For 8 films that contain silicon, the ionisation energy, band gap and electron affinity were calculated with HSEsol in VASP and are given in the table. Structures relaxed beforehand with r2SCAN were used.

```
crystal           crystal structure             film  ionisation energy (eV)  band gap (eV)  electron affinity (eV)
ZnSiN2(11-20)                  P3m1            6.1 Å                     6.2          2.560                   3.616
SiGe(110)               zinc blende  5.9 Å, H-capped                     5.1          2.147                   2.992
Si2Ge(11-20)                   P3m1  7.8 Å, H-capped                     5.1          1.813                   3.255
MgSiAs2(110)                  I-42d            8.4 Å                     5.7          1.534                   4.121
Ag2HgSiTe4(100)               I-42m           12.6 Å                     5.9          1.428                   4.475
HfSi2C3(110)                 Cmc2_1            9.9 Å                     4.1          1.407                   2.682
Si2Ge2SnC(11-20)               P3m1            7.6 Å                     5.0          0.446                   4.569
CdSiBi2(110)                  I-42d            9.2 Å                     4.6          0.434                   4.119
```

A band gap of 2.560 eV is calculated for ZnSiN2(11-20), the largest value in the table. The smallest, 0.434 eV, belongs to CdSiBi2(110). Where the ionisation energy is higher, the band gap is usually larger too. This does not hold for Ag2HgSiTe4(100) and SiGe(110). The ionisation energy of Ag2HgSiTe4(100) is higher, 5.9 eV against 5.1 eV, while its band gap is smaller, 1.428 eV against 2.147 eV.